Crystals of space group I-42d that contain arsenic: lattice parameter a and elastic constant C11

This table holds calculated lattice parameter a and elastic constant C11 for 6 crystals of space group I-42d that contain arsenic. The method is PBEsol, and the program is VASP 6.6.1.

```
crystal	a (Å)	C11 (GPa)
CdSnAs2	6.1107	75
In2AsP	5.9835	86
ZnGeAs2	5.6610	105
BeSnAs2	5.5861	107
Al2AsP	5.5755	118
Ga2AsP	5.5471	122
```

Elastic constant C11 and lattice parameter a put the crystals in strictly opposite order. Replacing one element by its heavier group neighbours gives no steady trend in elastic constant C11: Al2AsP 118 GPa, Ga2AsP 122 GPa, In2AsP 86 GPa. The highest elastic constant C11 belongs to Ga2AsP (122 GPa), the lowest to CdSnAs2 (75 GPa).